## Substitution energy and density of states near the Fermi level of point defects in crystals that contain indium

Using CP2K 2026.2, the substitution energy and density of states near the Fermi level of the 12 point defects in crystals that contain indium collected in this table were computed with LDA.

| crystal | crystal structure | defect | substitution energy (eV) | DOS within 0.4 eV of the Fermi level (states/eV per atom) |
|---|---|---|---|---|
| InAs | rock salt | Ge-doped, cell of 32 atoms | 0.6 | 0.53 |
| VInP2I2 | P-6m2 | Se-doped, cell of 24 atoms | 0.7 | 0.52 |
| InTe | rock salt | Pb-doped, cell of 32 atoms | 0.1 | 0.41 |
| In4Te3 | R-3m | Pb-doped, cell of 28 atoms | 0.0 | 0.41 |
| GaIn2SeS3 | P3m1 | Sb-doped, cell of 28 atoms | 1.3 | 0.39 |
| In2PTe | R-3m | Se-doped, cell of 28 atoms | −0.9 | 0.23 |
| Mg4InSb | R-3m | Ga-doped, cell of 24 atoms | 0.4 | 0.22 |
| GaInSbP | P3m1 | Pb-doped, cell of 36 atoms | 0.8 | 0.21 |
| GaIn2SbAs2 | P3m1 | Sn-doped, cell of 24 atoms | 0.5 | 0.14 |
| Ga2InBi2Sb | P3m1 | Ge-doped, cell of 24 atoms | 0.7 | 0.14 |
| Ga2InSb2As | P3m1 | Se-doped, cell of 24 atoms | −0.6 | 0.14 |
| In3AsPN | P3m1 | C-doped, cell of 24 atoms | 2.6 | 0.14 |

No clear relation between the substitution energy and the density of states near the Fermi level is apparent in this table. Among these crystals, C-doped In3AsPN has the highest substitution energy, 2.6 eV, and Se-doped In2PTe the lowest substitution energy, −0.9 eV. On average, crystals that contain tellurium (3 of them) show a substitution energy of −0.3 eV, and the others one of 0.8 eV. All defects are treated as neutral. Their energies are given for atoms exchanged with the pure elements.